The values of density and mean nearest-neighbour distance in this table are calculated, not measured. They come from PBE runs in GPAW 26.7.0 for 7 crystals of space group Ama2. The mean atomic mass is not a calculated result. It follows from the formula.

```
crystal    density (g/cm³)  mean nearest-neighbour distance (Å)  mean atomic mass (u)
SiC                  2.927                                1.722                  20.0
ScAl2InN4            4.366                                1.961                  33.7
BaMgTe2O7            5.435                                2.010                  48.1
LiGaSe2              4.036                                2.421                  58.7
Mn2FeGe              8.245                                2.500                  59.6
NbV2Zn               7.271                                2.502                  65.0
NbV2Ga               7.296                                2.514                  66.1
```

Where the mean nearest-neighbour distance is larger, the density is mostly higher too. LiGaSe2 and ScAl2InN4 do not fit the tendency. The mean nearest-neighbour distance is 2.421 Å for LiGaSe2 and 1.961 Å for ScAl2InN4. The density is 4.036 g/cm³ for LiGaSe2 and 4.366 g/cm³ for ScAl2InN4, so the density of LiGaSe2 is lower.

Densities from PBE are usually slightly low. This follows from volumes that are slightly larger than measured.